Using VASP at the HSE03 level, we calculated the electron affinity, minimum direct gap and ionisation energy of 8 films that contain indium. The table summarizes the results. The structures used here were obtained from an earlier relaxation with PBE.

```
crystal,crystal structure,film,electron affinity (eV),minimum direct gap (eV),ionisation energy (eV)
InSb(110),zinc blende,14.1 Å,3.98,0.811,4.79
GaIn2SbAs2(010),Imm2,13.1 Å,3.95,0.879,4.83
InCuTe2(110),I-42d,8.9 Å,3.93,1.256,5.18
In3AsP2(100),I-4m2,8.5 Å,3.85,1.528,5.38
In2AsP(11-20),P3m1,8.6 Å,3.83,1.704,5.53
InP(10-10),wurtzite,7.3 Å,3.80,1.686,5.48
In2PN(11-20),P3m1,3.9 Å,3.59,2.316,5.80
GaInAs2(11-20),P3m1,4.2 Å,3.50,2.244,5.74
```

In2PN(11-20) has the largest minimum direct gap in the table at 2.316 eV, while InSb(110) has the smallest at 0.811 eV. Without exception, each crystal holds the same rank in minimum direct gap as in ionisation energy. The mean minimum direct gap is 1.808 eV among the 4 crystals that contain phosphorus and 1.298 eV among the others.